Band gap, formation energy and elastic constant C12 of crystals of three elements

What this table holds is the band gap, formation energy and elastic constant C12 of 14 crystals of three elements. None of it is measured: every value comes from PBEsol calculations run in SIESTA.

```
crystal           structure  band gap (eV)  formation energy (eV/atom)  C12 (GPa)
LiYO2              I4_1/amd           4.42                      −3.091     135.09
TiSiC2                  R3m           1.22                      −0.089     110.36
ZnCdO2                P-4m2           0.00                      −1.358      95.03
Lu2ZnS4              spinel           0.45                      −1.701      59.81
SrNiF6                 R-3m           1.07                      −2.669      58.93
ZnHgSe2                P3m1           0.00                      −0.398      49.33
BaPb2As2              P-3m1           0.00                      −0.488      48.94
MgSiAs2               I-42d           1.24                      −0.292      44.45
SiGe2Pb               P-4m2           0.00                       0.229      26.57
Mg3Hg2Te5             I-4m2           0.85                      −0.543      23.39
CsCdBr3    cubic perovskite           0.74                      −1.616      18.83
Li4BrCl3               R-3m           5.14                      −1.950      16.70
Cs2SnF6               Fm-3m           5.41                      −2.866      15.31
Li3TlTe3              Pm-3m           0.00                      −0.498      13.69
```

Knowing the elastic constant C12 of a crystal here doesn't tell you much about its band gap, since the two aren't related in any obvious way. Of all the crystals here, the elastic constant C12 is highest for LiYO2 (135.09 GPa) and lowest for Li3TlTe3 (13.69 GPa).